## Crystals that contain gallium: density, mean nearest-neighbour distance and maximum zone-centre phonon frequency without LO shift

For 15 crystals that contain gallium, the density, mean nearest-neighbour distance and maximum zone-centre phonon frequency without LO shift were computed at the SevenNet-0 level with SevenNet. The table gives the results. Unlike the other columns, the mean atomic mass comes from the formula and not from the calculations.

| crystal | structure | mean atomic mass (u) | density (g/cm³) | mean nearest-neighbour distance (Å) | max. phonon at Γ, no LO shift (cm⁻¹) |
|---|---|---|---|---|---|
| Ba3GaPO7 | P6_3mc | 52.06 | 4.62 | 1.896 | 1061.52 |
| GaAu2BC2 | P-6m2 | 83.08 | 11.04 | 2.139 | 879.85 |
| LuYGa2O6 | P4/mmm | 49.93 | 7.43 | 2.067 | 781.13 |
| Al4GaN5 | C2/m | 24.77 | 4.81 | 2.009 | 744.90 |
| GaAuO2 | P3m1 | 74.67 | 8.89 | 1.980 | 739.26 |
| LuSc3Al2Ga2O12 | R3 | 34.76 | 5.41 | 1.958 | 687.43 |
| GdGaO3 | R-3c | 54.99 | 7.90 | 2.050 | 660.32 |
| KGaF4 | I4/mcm | 30.80 | 3.25 | 1.981 | 575.50 |
| AlGaPN | Pmm2 | 35.42 | 3.74 | 2.073 | 526.75 |
| Al2Ga5SbAs6 | R3m | 69.56 | 4.70 | 2.490 | 329.77 |
| ScGa2InS6 | R3 | 49.16 | 4.01 | 2.464 | 318.48 |
| ScAlGaInSe6 | Cm | 73.03 | 5.04 | 2.545 | 271.57 |
| ZrTa2Ga9 | C2/m | 90.05 | 9.00 | 2.703 | 238.40 |
| GaCo | CsCl type | 64.33 | 8.93 | 2.496 | 193.42 |
| GaIr | CsCl type | 130.97 | 15.11 | 2.654 | 106.71 |

The maximum zone-centre phonon frequency without LO shift spans from 106.71 cm⁻¹ for GaIr to 1061.52 cm⁻¹ for Ba3GaPO7. Crystals with a larger mean nearest-neighbour distance mostly have a lower maximum zone-centre phonon frequency without LO shift. Compare GaAu2BC2 and KGaF4: the mean nearest-neighbour distance is 2.139 Å for GaAu2BC2 and 1.981 Å for KGaF4, while the maximum zone-centre phonon frequency without LO shift is 879.85 cm⁻¹ and 575.50 cm⁻¹. Against the tendency, the maximum zone-centre phonon frequency without LO shift of GaAu2BC2 is higher.

Some of these crystals exist only on paper, and calculations like these cannot show which of them can be made.